This table contains 8 crystals of space group Pm-3m that contain oxygen. Their mean nearest-neighbour distance and Poisson's ratio were computed with HSE06 in the unnamed code.

| crystal | mean nearest-neighbour distance (Å) | Poisson's ratio |
|---|---|---|
| La3YO | 2.813 | 0.2766 |
| Y3GaO | 2.536 | 0.2596 |
| Y3InO | 2.580 | 0.2596 |
| Y3AlO | 2.552 | 0.2482 |
| Y3MgO | 2.616 | 0.2111 |
| Sc3CuO | 2.348 | 0.2010 |
| MgSc3O | 2.423 | 0.1925 |
| Sc3ZnO | 2.357 | 0.1865 |

With 0.2766, the Poisson's ratio of La3YO is the highest in the table. That of Sc3ZnO, 0.1865, is the lowest. A general tendency is observed for the mean nearest-neighbour distance and the Poisson's ratio to rise together.

One departure is seen for Y3MgO, whose mean nearest-neighbour distance of 2.616 Å is larger than the 2.536 Å of Y3GaO, while its Poisson's ratio of 0.2111 is lower than the 0.2596 of Y3GaO. Crystals that contain yttrium, 5 in number, average 0.2510 in Poisson's ratio, while the remaining crystals average 0.1933.